### Point defects in crystals that contain zirconium: maximum atomic spin moment and gap between filled and empty levels

We calculated the maximum atomic spin moment and gap between filled and empty levels of 14 point defects in crystals that contain zirconium with PBE. The runs were done in CP2K 2026.2. The table shows the results. The crystal structures were relaxed beforehand with a different method, r2SCAN.

```
crystal    crystal structure                                               defect  max. spin moment of an atom (μB)  gap between filled and empty levels (eV)
Zr3GeO8                I-42m           Zr vacancy (4-fold site), cell of 23 atoms                             0.832                                      0.35
ZrHf2TiO8                I-4                           Sc-doped, cell of 24 atoms                             0.109                                      0.00
ZrHfGe2O8                I-4           Ge vacancy (site 1 of 2), cell of 23 atoms                             0.795                                      0.58
Zr3N4                  I-43d                         Zr vacancy, cell of 27 atoms                             0.601                                      0.04
ZrTiO4                  C2/m                            V-doped, cell of 36 atoms                             1.036                                      0.82
ZrTiPb2O6               I4mm                            N-doped, cell of 30 atoms                             0.854                                      0.00
ZrHfO4                I4_1/a                            Y-doped, cell of 24 atoms                             0.129                                      0.00
Zr2HfTiO8               Cmm2            O vacancy (site 2 of 4), cell of 23 atoms                             0.000                                      0.32
BaZr2PbO6               I4mm                    Ba interstitial, cell of 31 atoms                             0.000                                      0.00
Zr3Si3N8                  R3                           Ge-doped, cell of 28 atoms                             0.268                                      0.07
Mg2ZrO4                I-42d                                              12.5% N                             0.888                                      0.94
ZrSiO4                    C2                                               25% Ga                             0.499                                      0.88
ZrSnS4                  Imma  S vacancy (next to 1 Sn and 2 Zr), cell of 23 atoms                             0.000                                      0.00
Zr3TiO8                I-42m                            N-doped, cell of 24 atoms                             0.903                                      1.33
```

Crystals with a larger gap between filled and empty levels mostly have a larger maximum atomic spin moment. The tendency does not hold for the O vacancy in Zr2HfTiO8 and N-doped ZrTiPb2O6. The gap between filled and empty levels of the O vacancy in Zr2HfTiO8 is larger (0.32 eV, against 0.00 eV for N-doped ZrTiPb2O6). Its maximum atomic spin moment is smaller (0.000 μB, against 0.854 μB). Compare also ZrSiO4 with 25% Ga with the Zr vacancy in Zr3GeO8. ZrSiO4 with 25% Ga has the larger gap between filled and empty levels of the two (0.88 eV and 0.35 eV). Even so, the maximum atomic spin moment of ZrSiO4 with 25% Ga is smaller: 0.499 μB, against 0.832 μB for the Zr vacancy in Zr3GeO8. Among the crystals, 11 contain oxygen. On average, their gap between filled and empty levels is 0.47 eV. The remaining crystals average 0.04 eV.